Computed transverse speed of sound and elastic constant C13 for crystals of space group P-6m2

The table below lists 17 crystals of space group P-6m2 with their transverse speed of sound and elastic constant C13, all calculated with MACE-MPA-0 in MACE.

| crystal | transverse speed of sound (km/s) | C13 (GPa) |
|---|---|---|
| Mn6PtIr | 2.8 | 0 |
| Sc2Se2S | 2.3 | 4 |
| Ca4As2Se | 2.2 | 18 |
| Ge3Pb | 1.7 | 29 |
| Cu2SnBi | 1.5 | 45 |
| Mn2CoCuGe2 | 2.6 | 55 |
| In3Pd8Bi | 1.4 | 64 |
| In2CO | 2.1 | 68 |
| In3Pd8Sb | 1.4 | 69 |
| Zn3Au | 1.5 | 70 |
| La2InBiO6 | 2.4 | 80 |
| Ni3Ag3Sn2 | 1.8 | 81 |
| Ni4PtGe | 1.7 | 105 |
| Au2PtIr | 1.5 | 125 |
| CuRu5 | 3.6 | 161 |
| NiAgRu6 | 3.1 | 177 |
| VWN2 | 3.6 | 185 |

The elastic constant C13 does not follow the transverse speed of sound in any clear way across these crystals.